The data set covers 9 crystals of space group P3m1 that contain antimony. Their formation energy and lattice parameter a are computed values, from PET-OMAD-S+D3(BJ) calculations run in UPET. The mean atomic mass is not a calculated result. It follows directly from the chemical formula.

| crystal | formation energy (eV/atom) | a (Å) | mean atomic mass (u) |
|---|---|---|---|
| GaInSbAs | -0.05 | 4.248 | 95 |
| ScGaSb2 | -0.15 | 4.301 | 90 |
| Al2SbAs | -0.16 | 4.124 | 63 |
| Al3SbP2 | -0.29 | 3.965 | 44 |
| Al5InSb6 | -0.02 | 4.339 | 82 |
| GaInSb2 | 0.00 | 4.389 | 107 |
| GaIn5Sb6 | 0.01 | 4.486 | 115 |
| Ga2InSb3 | -0.02 | 4.358 | 103 |
| B3SbAs2 | 0.15 | 3.453 | 51 |

In most cases, the entries with a larger lattice parameter a are also those with a higher mean atomic mass. Al5InSb6 and GaInSbAs go against this tendency. The lattice parameter a of Al5InSb6 is larger (4.339 Å compared with 4.248 Å), but its mean atomic mass, at 82 u, is lower than the 95 u of GaInSbAs.